In a series of GPAW 26.7.0 calculations with revPBE+D3(BJ), the electron affinity, ionisation energy and band gap were determined for 7 films that contain gallium, and the table summarizes the outcome. As a preliminary step, the crystal structures had been relaxed with PBE, and these structures were then used unchanged.

| crystal | crystal structure | film | electron affinity (eV) | ionisation energy (eV) | band gap (eV) |
|---|---|---|---|---|---|
| AlGa5P6(010) | Cm | 5.8 Å | 4.9 | 5.5 | 0.6 |
| Ga2AsN(11-20) | R3m | 7.3 Å | 4.3 | 4.8 | 0.5 |
| Ga3AlN4(11-20) | P3m1 | 8.0 Å | 3.7 | 5.6 | 1.9 |
| GaCuPCl(11-20) | R3m | 5.8 Å | 4.0 | 5.2 | 1.2 |
| GaAlP2(11-20) | P3m1 | 9.7 Å | 3.9 | 5.6 | 1.7 |
| GaN(10-10) | wurtzite | 5.6 Å | 3.7 | 5.6 | 1.9 |
| GaInAsP(11-20) | R3m | 4.1 Å | 3.5 | 5.3 | 1.8 |

Averaged over the 3 crystals that contain aluminium, the ionisation energy comes to 5.6 eV, compared with 5.2 eV for the others. The band gap and the ionisation energy broadly rise together: crystals whose band gap is larger usually also have a higher ionisation energy. Not all crystals follow the trend, as GaCuPCl(11-20) and AlGa5P6(010) show. The band gap is larger for GaCuPCl(11-20) (1.2 eV versus 0.6 eV), but the ionisation energy of GaCuPCl(11-20), 5.2 eV, is lower than that of AlGa5P6(010), 5.5 eV.